### Calculated volume per atom and density for crystals that contain hafnium

This table covers 11 crystals that contain hafnium. Listed are volume per atom and density, calculated at the vdW-DF-cx level with SIESTA. The mean atomic mass is not a calculated result. It follows from the formula.

\begin{tabular}{lrrr}
\hline
crystal & volume per atom (Å³) & mean atomic mass (u) & density (g/cm³) \\
\hline
ZrHfTi2O8 (P2) & 11.2 & 41.12 & 6.1 \\
HfSiO4 (Pmma) & 23.1 & 45.10 & 3.2 \\
HfSnO4 (I4\_1/a) & 11.5 & 60.20 & 8.7 \\
HfTiN2 (P4/mmm) & 10.6 & 63.59 & 10.0 \\
Hf2TiS6 (C2/m) & 20.4 & 66.36 & 5.4 \\
HfO2 (rutile) & 12.5 & 70.16 & 9.3 \\
Hf4TiSnS12 (P-1) & 21.2 & 70.29 & 5.5 \\
HfSnS4 (P-3m1) & 22.2 & 70.91 & 5.3 \\
Hf2SnS6 (C2/m) & 22.0 & 74.23 & 5.6 \\
HfSi2 (Cmcm) & 16.2 & 78.22 & 8.0 \\
ZrHf2NbSi4 (Pmmm) & 17.1 & 81.68 & 7.9 \\
\hline
\end{tabular}

Values of density range from 3.2 g/cm³ for HfSiO4 to 10.0 g/cm³ for HfTiN2. Volume per atom and density tend to move in opposite directions: where volume per atom is larger, density is usually lower. HfO2 and ZrHfTi2O8 do not fit this pattern. Volume per atom is larger for HfO2 (12.5 Å³ against 11.2 Å³), while its density is higher (9.3 g/cm³ against 6.1 g/cm³). Density is mean atomic mass over volume per atom. For HfO2 the volume per atom is larger than for ZrHfTi2O8, but the mean atomic mass is higher as well, 70.16 u against 41.12 u. That makes HfO2 the denser of the two. Averaged over the 4 crystals that contain sulfur, density is 5.5 g/cm³. Over the other crystals it is 7.6 g/cm³.